The table gives calculated values for 12 crystals of space group P3m1. It shows the Drude plasma energy, formation energy, Debye temperature and product of resistivity and mean free path. We used r2SCAN in the unnamed code for all of them.

| crystal | Drude plasma energy (eV) | formation energy (eV/atom) | elastic Debye temperature (K) | resistivity × mean free path (×10⁻¹⁶ Ω m²) |
|---|---|---|---|---|
| TiVCN | 3.017 | -1.0774 | 819.80 | 21.1 |
| TiCuAg | 4.580 | 0.1421 | 245.19 | 9.3 |
| Ta3WC2 | 4.684 | -0.5645 | 438.58 | 15.6 |
| HfWN | 5.143 | -0.7196 | 412.12 | 13.0 |
| Al3CuIr | 5.192 | -0.6579 | 454.83 | 16.8 |
| VMoC | 5.241 | -0.3932 | 655.17 | 9.4 |
| TaVN | 5.258 | -0.9376 | 495.14 | 9.7 |
| TaWMoN3 | 5.352 | -0.6128 | 560.39 | 8.9 |
| AlCuIr | 5.701 | -0.2418 | 374.32 | 10.7 |
| Ag2RhIr | 5.827 | 0.1675 | 295.51 | 8.1 |
| CuPtIrRu | 6.322 | 0.0603 | 346.11 | 6.2 |
| AlCuAg | 7.778 | -0.0030 | 309.59 | 9.1 |

In the table, the Debye temperature ranges from 245.19 K for TiCuAg to 819.80 K for TiVCN. So TiVCN has the highest Debye temperature and TiCuAg the lowest Debye temperature. There is a trend in the table. Crystals with a higher formation energy tend to have a lower Debye temperature.

An exception is VMoC. Its formation energy is higher than that of HfWN, at -0.3932 eV/atom against -0.7196 eV/atom. Its Debye temperature is higher, though, at 655.17 K against 412.12 K. Taking only the 3 crystals that contain vanadium, the mean Debye temperature is 656.70 K. Taking all the others, it is 381.85 K.